# Table of work function, density of states near the Fermi level and surface energy: films with (10-11) faces

Here are the work function, density of states near the Fermi level and surface energy of 6 films with (10-11) faces. None of these values is taken from experiment: each comes from my own LDA calculation in VASP.

```
crystal          crystal structure    film  work function (eV)  DOS within 0.2 eV of the Fermi level (states/eV per atom)  surface energy (J/m²)
CuPt(10-11)                   R-3m   6.9 Å                5.62                                                       0.85                  2.188
Co2PdSi6(10-11)              P-3m1  12.4 Å                5.08                                                       0.35                  1.409
Cu4Au(10-11)                  R-3m   4.6 Å                5.02                                                       0.30                  1.593
AlNi(10-11)                 P6/mmm  10.5 Å                4.49                                                       0.53                  2.602
RhPb(10-11)                 P6/mmm   7.6 Å                4.44                                                       0.74                  1.229
Mo2N(10-11)                   R-3m   7.3 Å                4.27                                                       0.64                  2.731
```

In this table I find no clear relation between the surface energy and the density of states near the Fermi level. The density of states near the Fermi level is highest for CuPt(10-11), with 0.85 states/eV per atom, and lowest for Cu4Au(10-11), with 0.30 states/eV per atom.